### Calculated ionisation energy, minimum direct gap and electron affinity of films with (100) faces

Each row of the table is one of 19 films with (100) faces, and the columns give its ionisation energy, minimum direct gap and electron affinity. The numbers were calculated in the unnamed code with r2SCAN. The crystal structures were relaxed beforehand with a different method, PBEsol.

```
crystal             crystal structure                     film  ionisation energy (eV)  minimum direct gap (eV)  electron affinity (eV)
Ga5SbAs2P2(100)                  Imm2                    8.0 Å                     4.9                    1.018                    4.01
MgZn4O5(100)                      I-4                    3.6 Å                     6.6                    1.942                    4.74
PdRuGe2(100)                     P2_1                    4.8 Å                     4.7                    0.362                    4.56
HfSiO4(100)                    Pmn2_1                    6.0 Å                     7.4                    4.580                    2.87
ScGa2InO6(100)                      –  13 Å, Sc at the surface                     6.7                    3.055                    3.67
PaSb2(100)                          –   9 Å, Sb at the surface                     4.4                    0.187                    4.25
Cs3Rb3IBr2Cl3(100)               Cmm2                    8.7 Å                     5.3                    4.436                    0.84
Zn5Te2S3(100)                      C2                    8.9 Å                     5.6                    1.720                    3.96
Li3PS4(100)                     I-42m                    8.3 Å                     6.0                    2.433                    3.60
Si2Ge4Sn3C(100)                  Imm2                    4.0 Å                     4.8                    0.537                    4.28
Mg9Zn4Sn2O15(100)                   –  13 Å, Sn at the surface                     5.2                    1.275                    4.26
HfTiO4(100)                      C2/m                   12.1 Å                     7.5                    3.986                    3.60
Y2O3(100)                        C2/m                    4.5 Å                     5.2                    3.604                    1.64
SiGe(100)                        C2/c          9.6 Å, H-capped                     4.8                    1.331                    3.46
In5Bi2P3(100)                   I-4m2                    4.4 Å                     4.5                    0.911                    3.57
Sr2ZrHfO6(100)                   I4/m                   11.5 Å                     6.2                    4.468                    1.76
AlGaAg2As2I2(100)                  C2                    6.1 Å                     5.0                    1.746                    3.52
In5Sb2P3(100)                   I-4m2                    4.3 Å                     4.9                    1.296                    3.65
PtSnTe4(100)                     C2/m                    5.5 Å                     5.2                    0.697                    4.94
```

As a rule, the ionisation energy is higher where the minimum direct gap is larger. This is a tendency, not a strict law. Compare SiGe(100) with PtSnTe4(100). Although SiGe(100) has the larger minimum direct gap (1.331 eV, against 0.697 eV), its ionisation energy of 4.8 eV is lower than the 5.2 eV of PtSnTe4(100).